# Density, mean nearest-neighbour distance and formation energy for a set of crystals that contain germanium

The table below lists the density, mean nearest-neighbour distance and formation energy of 8 crystals that contain germanium, calculated with SevenNet-l3i5 in SevenNet. The column for mean atomic mass requires no calculation of the kind described above. It is determined by the formula.

```json
[
  {"crystal": "La5Ge3", "structure": "P6_3/mcm", "mean atomic mass (u)": 114.05, "density (g/cm³)": 6.2, "mean nearest-neighbour distance (Å)": 3.15, "formation energy (eV/atom)": -0.716},
  {"crystal": "Pd4GeSn", "structure": "P-6m2", "mean atomic mass (u)": 102.84, "density (g/cm³)": 10.4, "mean nearest-neighbour distance (Å)": 2.66, "formation energy (eV/atom)": -0.472},
  {"crystal": "W2MoSi4Ge2", "structure": "Imm2", "mean atomic mass (u)": 80.14, "density (g/cm³)": 9.3, "mean nearest-neighbour distance (Å)": 2.65, "formation energy (eV/atom)": -0.261},
  {"crystal": "ZrHf2GeO8", "structure": "Pm", "mean atomic mass (u)": 54.07, "density (g/cm³)": 7.7, "mean nearest-neighbour distance (Å)": 1.98, "formation energy (eV/atom)": -2.901},
  {"crystal": "ZrHfGe2O6", "structure": "Pmm2", "mean atomic mass (u)": 51.10, "density (g/cm³)": 5.9, "mean nearest-neighbour distance (Å)": 2.07, "formation energy (eV/atom)": -2.280},
  {"crystal": "Ca9GeSn2O3", "structure": "P-3m1", "mean atomic mass (u)": 47.92, "density (g/cm³)": 3.6, "mean nearest-neighbour distance (Å)": 2.60, "formation energy (eV/atom)": -1.608},
  {"crystal": "Zr2HfGeO8", "structure": "P1", "mean atomic mass (u)": 46.80, "density (g/cm³)": 6.7, "mean nearest-neighbour distance (Å)": 1.97, "formation energy (eV/atom)": -2.929},
  {"crystal": "Si3GeN4O2", "structure": "P1", "mean atomic mass (u)": 24.49, "density (g/cm³)": 3.2, "mean nearest-neighbour distance (Å)": 1.69, "formation energy (eV/atom)": -1.386}
]
```

The largest mean nearest-neighbour distance in the table belongs to La5Ge3, at 3.15 Å. The smallest belongs to Si3GeN4O2, at 1.69 Å. On the whole, the mean atomic mass is higher where the mean nearest-neighbour distance is larger, though the tendency is not strict. Comparing Ca9GeSn2O3 with ZrHf2GeO8 gives a counterexample. The mean nearest-neighbour distance is larger for Ca9GeSn2O3 (2.60 Å against 1.98 Å), while the mean atomic mass is lower (47.92 u against 54.07 u).